Calculated maximum atomic spin moments for 17 crystals of two elements (LDA, GPAW 26.7.0). Before these runs the structures were relaxed with a different method, PBE. Mean atomic mass comes straight from the formula, not from the calculations.

```
crystal   structure  max. spin moment of an atom (μB)  mean atomic mass (u)
VO2          rutile                             0.862                    28
LiMn      CsCl type                             3.555                    31
Mn2O3          R-3c                             3.232                    32
Co2P          P-62m                             0.715                    50
TiCu         P4/mmm                             0.245                    56
Fe3Co        P4/mmm                             2.537                    57
FeNi3          C2/m                             2.595                    58
Co7Cu        P4/mmm                             1.649                    60
CoCu           P3m1                             1.623                    61
CoCu        WC type                             1.561                    61
NbNi3    Cu3Au type                             0.000                    67
Co3Rh          Cmmm                             1.814                    70
Mn3Sn      P6_3/mmc                             1.573                    71
CoRh           C2/m                             1.506                    81
CrTe      NiAs type                             3.277                    90
Co3Ir          Pmm2                             1.723                    92
FeBi           Cmcm                             2.139                   132
```

Of all entries, LiMn shows the largest maximum atomic spin moment (3.555 μB) and NbNi3 the smallest (0.000 μB). Plotted against the mean atomic mass, the maximum atomic spin moment would show no clear pattern for these entries. The mean atomic mass hardly differs between TiCu (56 u) and Fe3Co (57 u), yet the maximum atomic spin moment does: 0.245 μB against 2.537 μB.